### Table of estimated Vickers hardness and transverse speed of sound for crystals that contain indium

This table holds calculated values for 16 crystals that contain indium. It gives their estimated Vickers hardness and transverse speed of sound. PET-OMAD-S in UPET 0.3.1 was used.

| crystal | structure | estimated Vickers hardness (GPa) | transverse speed of sound (km/s) |
|---|---|---|---|
| In6SbAs4P | P3m1 | 2.86 | 1.9 |
| In5Sb2As3 | I-4m2 | 3.23 | 1.9 |
| AlGaIn2Sb4 | I-4 | 3.40 | 2.1 |
| AlIn2BSb4 | Cm | 3.55 | 2.1 |
| AlIn2Sb2P | Cm | 3.56 | 2.2 |
| Al3Ga3InSb7 | Cm | 3.92 | 2.3 |
| GaIn2As3 | I-4m2 | 4.19 | 2.2 |
| In8AsP7 | Fmm2 | 4.67 | 2.5 |
| Al3In3AsP5 | Cm | 5.08 | 2.9 |
| Al3Ga3InAs7 | Cm | 5.14 | 2.7 |
| AlGaInP3 | P3m1 | 5.51 | 3.1 |
| In4AsPN2 | P-42m | 5.58 | 2.5 |
| In2BP3 | I-4m2 | 5.63 | 2.8 |
| Al4Ga3InAs2P6 | Cm | 5.80 | 3.2 |
| InBP2 | R3m | 6.71 | 3.2 |
| AlIn6N7 | I-4m2 | 8.34 | 2.9 |

Mean transverse speed of sound of the 6 crystals that contain antimony: 2.1 km/s. Mean transverse speed of sound of the others: 2.8 km/s. The estimated Vickers hardness and the transverse speed of sound tend to rise together. A higher estimated Vickers hardness mostly goes with a higher transverse speed of sound. The tendency does not hold for In4AsPN2 and Al3In3AsP5. The estimated Vickers hardness of In4AsPN2 is higher (5.58 GPa, against 5.08 GPa for Al3In3AsP5). Its transverse speed of sound is lower (2.5 km/s, against 2.9 km/s).